Change in volume per atom and distance to the site's neighbours computed for point defects in crystals that contain oxygen

Calculations with PET-OMat-S+D3(BJ) in UPET gave the change in volume per atom and distance to the site's neighbours of the 10 point defects in crystals that contain oxygen listed here.

| crystal | crystal structure | defect | change in volume (%) | mean distance to neighbours (Å) |
|---|---|---|---|---|
| SnO2 | P4_2/mnm | Mn-doped, cell of 24 atoms | −2.792 | 1.9655 |
| LaCO | C2/m | Gd-doped, cell of 24 atoms | −1.789 | 2.3371 |
| TiSnPb2O6 | P4mm | Ta-doped, cell of 40 atoms | −0.904 | 2.0085 |
| SnO | Pmn2_1 | 6.25% F, −0.5% biaxial strain in the (010) plane | −0.411 | 2.3495 |
| TaAlO4 | Cmmm | Hf-doped, cell of 24 atoms | 1.145 | 2.0588 |
| Y2TaNbO8 | C2 | Ca-doped, cell of 24 atoms | 1.146 | 2.4235 |
| Sc3InO6 | R3 | Pb-doped, cell of 40 atoms | 1.268 | 2.3509 |
| In2Si2O7 | C2/m | 14.3% N | 1.313 | 1.6769 |
| NaLiNb2O6 | R3 | 16.7% F | 1.379 | 2.1922 |
| AlGa3O6 | Cm | 11.1% Sn | 2.102 | 2.0806 |

The distance to the site's neighbours of a crystal here gave no useful indication of its change in volume per atom. For the 3 crystals that contain tin, the mean change in volume per atom came to −1.369 %. The remaining crystals averaged 0.938 %.